# Films that contain lead, with computed electron affinity, band gap and ionisation energy

The table below lists the electron affinity, band gap and ionisation energy of 6 films that contain lead, as calculated with r2SCAN in VASP. The crystal structures had been relaxed with PBE before these calculations were made.

| crystal | crystal structure | film | electron affinity (eV) | band gap (eV) | ionisation energy (eV) |
|---|---|---|---|---|---|
| Mg4SnPb(110) | – | 10 Å, Sn at the surface | 3.39 | 0.326 | 3.72 |
| PbSe(001) | rock salt | 12.4 Å | 3.33 | 1.355 | 4.69 |
| SnPbSeS(11-20) | R3m | 4.3 Å | 3.27 | 1.633 | 4.90 |
| Si5PbC6(10-10) | P31m | 14.4 Å | 4.27 | 1.809 | 6.08 |
| Pb5TeS4(010) | C2/m | 4.3 Å | 3.07 | 1.887 | 4.96 |
| PbSbAsO6(11-20) | P312 | 5.2 Å | 3.85 | 3.216 | 7.07 |

The highest ionisation energy in the table is found for PbSbAsO6(11-20), at 7.07 eV, and the lowest ionisation energy for Mg4SnPb(110), at 3.72 eV. If the crystals are compared pairwise, the one with the higher ionisation energy mostly also has the larger band gap. An exception to this is found in Si5PbC6(10-10) and Pb5TeS4(010). The ionisation energy of Si5PbC6(10-10) is higher (6.08 eV against 4.96 eV), yet its band gap is smaller, at 1.809 eV compared with 1.887 eV.